# Single layers that contain selenium, calculated minimum direct gap and ionisation energy

In the table, 7 single layers that contain selenium are given with their minimum direct gap and ionisation energy, which were obtained from revTPSS calculations in VASP. Prior to these calculations, the structures were relaxed with PBE+D3(BJ).

```
crystal       minimum direct gap (eV)  ionisation energy (eV)
InSe                            1.865                     6.1
Ga3In3Te2Se4                    1.601                     5.6
GeSn2Se6                        0.430                     5.9
Zr2Se3S                         0.548                     5.8
MoSe2                           1.563                     5.4
WSe2                            1.681                     5.2
HfSe2                           1.522                     5.6
```

The largest minimum direct gap in the table is found for InSe (1.865 eV), the smallest for GeSn2Se6 (0.430 eV). The ionisation energy cannot be told from the minimum direct gap here, since no clear relation between the two is found.